This page collects 10 crystals that contain gallium together with their density and effective hole mass, which we calculated with LDA using SIESTA 5.4.2.

| crystal | density (g/cm³) | hole mass (mₑ) |
|---|---|---|
| MgZn2GaInO6 (Pm) | 5.67 | 0.924 |
| GaInS2 (P-6m2) | 4.55 | 0.285 |
| Ga3InSe2S2 (P3m1) | 4.91 | 0.230 |
| AlGa2AsP2 (Imm2) | 4.05 | 0.220 |
| Ga4AsP3 (Amm2) | 4.54 | 0.172 |
| Ga4In2AsP5 (Cm) | 4.64 | 0.156 |
| Ga4InAs2P3 (R3m) | 4.83 | 0.133 |
| Al2Ga2InAs5 (Cm) | 4.81 | 0.126 |
| AlGaSbAs (Cm) | 4.80 | 0.080 |
| AlGa2SbAs2 (I-4m2) | 4.98 | 0.079 |

The density does not follow the effective hole mass in any recognisable pattern across this set.

Because LDA usually gives slightly smaller volumes than measured, the densities it yields are usually slightly too high.